Results for crystals that contain aluminium: estimated Vickers hardness, elastic constant C44, maximum zone-centre phonon frequency without LO shift and effective hole mass

Calculations were carried out with the unnamed plane-wave code at the PBEsol level for 9 crystals that contain aluminium. The estimated Vickers hardness, elastic constant C44, maximum zone-centre phonon frequency without LO shift and effective hole mass obtained are listed below.

<table>
<tr><th>crystal</th><th>structure</th><th>estimated Vickers hardness (GPa)</th><th>C44 (GPa)</th><th>max. phonon at Γ, no LO shift (cm⁻¹)</th><th>hole mass (mₑ)</th></tr>
<tr><td>Al2GaB3N6</td><td>P3m1</td><td>21.1</td><td>114.01</td><td>1205</td><td>0.70</td></tr>
<tr><td>Al4GaN5</td><td>R3m</td><td>17.5</td><td>99.46</td><td>838</td><td>0.68</td></tr>
<tr><td>Al2In3P5</td><td>R3m</td><td>5.5</td><td>31.86</td><td>439</td><td>0.24</td></tr>
<tr><td>AlGa2In3P6</td><td>P3m1</td><td>5.8</td><td>30.87</td><td>432</td><td>0.25</td></tr>
<tr><td>Al5AsP4</td><td>I-4</td><td>6.7</td><td>57.79</td><td>430</td><td>0.33</td></tr>
<tr><td>Al7As6P</td><td>R3</td><td>6.1</td><td>35.70</td><td>407</td><td>0.25</td></tr>
<tr><td>Al3GaInAs5</td><td>R3m</td><td>5.6</td><td>32.41</td><td>374</td><td>0.16</td></tr>
<tr><td>Al7Sb3As4</td><td>R3m</td><td>5.1</td><td>29.57</td><td>371</td><td>0.26</td></tr>
<tr><td>Al4GaAs5</td><td>I-4</td><td>6.1</td><td>51.95</td><td>353</td><td>0.21</td></tr>
</table>

The extremes of the elastic constant C44 are given by Al2GaB3N6 with 114.01 GPa at the upper end and by Al7Sb3As4 with 29.57 GPa at the lower end. Where the elastic constant C44 is higher, the estimated Vickers hardness is mostly higher too. Not every pair fits. For Al2In3P5 the elastic constant C44 is 31.86 GPa and the estimated Vickers hardness is 5.5 GPa. For AlGa2In3P6 they are 30.87 GPa and 5.8 GPa. The estimated Vickers hardness of Al2In3P5 is lower, although its elastic constant C44 is higher. The 3 crystals that contain indium have a mean elastic constant C44 of 31.71 GPa, while the mean for the others is 64.75 GPa.